Table of minimum direct gap, ionisation energy and electron affinity for films that contain barium

Calculations with HSE06@PBE in GPAW 26.7.0 gave the minimum direct gap, ionisation energy and electron affinity shown here for 12 films that contain barium. Lattice parameters and atomic positions come from an earlier relaxation with r2SCAN.

\begin{tabular}{lrrrrr}
\hline
crystal & crystal structure & film & minimum direct gap (eV) & ionisation energy (eV) & electron affinity (eV) \\
\hline
BaH2(100) & Pnma & 13.3 Å & 4.047 & 5.45 & 1.6 \\
BaO2(001) & I4/mmm & 13.7 Å & 3.994 & 5.68 & 1.7 \\
Ba2YNbO6(110) & Fm-3m & 6.0 Å & 3.704 & 6.15 & 2.5 \\
BaS(11-20) & NiAs type & 8.7 Å & 3.176 & 4.80 & 1.6 \\
Ba2MgSO6(110) & Fm-3m & 5.5 Å & 3.147 & 5.92 & 2.8 \\
BaMoS4(001) & I4\_1/a & 4.1 Å & 2.871 & 6.46 & 3.7 \\
BaSe(110) & rock salt & 13.9 Å & 2.653 & 4.47 & 1.9 \\
BaSnS2(010) & P2\_1/c & 18.1 Å & 2.610 & 4.29 & 1.8 \\
BaSrTe2(001) & – & 13 Å, Ba at the surface & 2.339 & 4.49 & 2.2 \\
Ba2PCl(11-20) & R-3m & 4.6 Å & 1.922 & 3.44 & 1.5 \\
BaSe2(010) & C2/c & 9.6 Å & 1.824 & 4.88 & 3.1 \\
Ba3P4(010) & Fdd2 & 4.6 Å & 1.784 & 3.10 & 1.5 \\
\hline
\end{tabular}

The table shows a tendency for the minimum direct gap to be larger in crystals whose ionisation energy is higher. The tendency does not hold in every case. Compare BaMoS4(001) and BaH2(100): the former has the higher ionisation energy (6.46 eV against 5.45 eV), but its minimum direct gap is smaller (2.871 eV against 4.047 eV). Likewise, BaSe2(010) has a higher ionisation energy than BaSe(110) (4.88 eV and 4.47 eV), but a smaller minimum direct gap (1.824 eV and 2.653 eV). For BaS(11-20) and BaSe2(010), the ionisation energy is 4.80 eV and 4.88 eV respectively, nearly the same, whereas the minimum direct gap is 3.176 eV and 1.824 eV. For the 3 entries that contain oxygen, the mean minimum direct gap is 3.615 eV, compared with 2.581 eV for all other entries.